The distance to the site's neighbours and substitution energy given below for 12 point defects in crystals that contain selenium come from calculations with LDA in the unnamed plane-wave code.

| crystal | crystal structure | defect | mean distance to neighbours (Å) | substitution energy (eV) |
|---|---|---|---|---|
| Ti2Se3S | P3m1 | Te-doped, cell of 24 atoms | 2.7152 | 0.68 |
| GeSnSeS3 | C2/m | Cl-doped, cell of 24 atoms | 2.7333 | -1.09 |
| ZnCdTeSe | R3m | Ag-doped, cell of 28 atoms | 2.6383 | 0.92 |
| ZrHfAs3Se | Cmm2 | P-doped, +3% biaxial strain in the (110) plane, cell of 24 atoms | 2.8015 | 0.00 |
| Cr2CuSe4 | spinel | Co-doped, cell of 28 atoms | 2.3653 | 0.28 |
| HgSe | R3m | P-doped, −1.2% biaxial strain in the (111) plane, cell of 32 atoms | 2.4272 | 0.93 |
| ZnCu2GeSe4 | I-4 | Ag-doped, cell of 32 atoms | 2.5264 | 0.33 |
| Mg4P2Se | P4/mmm | Te-doped, cell of 28 atoms | 2.7410 | 1.44 |
| CsAg4Se3 | P4/mmm | Cl-doped, cell of 32 atoms | 2.8573 | -1.27 |
| W2Se3S | P3m1 | Cl-doped, cell of 24 atoms | 2.4704 | 0.79 |
| TaSe2 | P6_3/mmc | Bi-doped, cell of 24 atoms | 2.7955 | 3.61 |
| Mg3Cd5Te6Se2 | R3m | As-doped, cell of 48 atoms | 2.5432 | 1.42 |

At one end of the range sits Cl-doped CsAg4Se3, whose distance to the site's neighbours is 2.8573 Å, and at the other end sits Co-doped Cr2CuSe4, with 2.3653 Å. We see no clear connection between the substitution energy and the distance to the site's neighbours among these crystals.